## Crystals that contain lead: calculated entropy at 298 K and bulk modulus

Listed below are 9 crystals that contain lead with their entropy at 298 K and bulk modulus, all calculated with PET-OMAD-S using UPET.

| crystal | entropy at 298 K (J/(K·mol of atoms)) | bulk modulus (GPa) |
|---|---|---|
| BaPb (Cmcm) | 57.39 | 21.97 |
| CaPb (P4/mmm) | 46.73 | 31.02 |
| PbBrF (P4/nmm) | 44.28 | 42.85 |
| Sr6SnPbO2 (Fm-3m) | 40.37 | 45.77 |
| Li2AgPb (F-43m) | 37.66 | 44.03 |
| Li2MgPb (Heusler) | 34.60 | 29.05 |
| BaMo2PbO8 (I-4) | 26.61 | 64.55 |
| PbTiO3 (P4mm) | 25.45 | 75.59 |
| Ge3PbO8 (Immm) | 17.87 | 189.74 |

Most crystals with a higher entropy at 298 K show a lower bulk modulus. Compared with Li2MgPb, PbBrF goes against the tendency. Its entropy at 298 K is higher (44.28 J/(K·mol of atoms) against 34.60 J/(K·mol of atoms)), but its bulk modulus is higher (42.85 GPa against 29.05 GPa).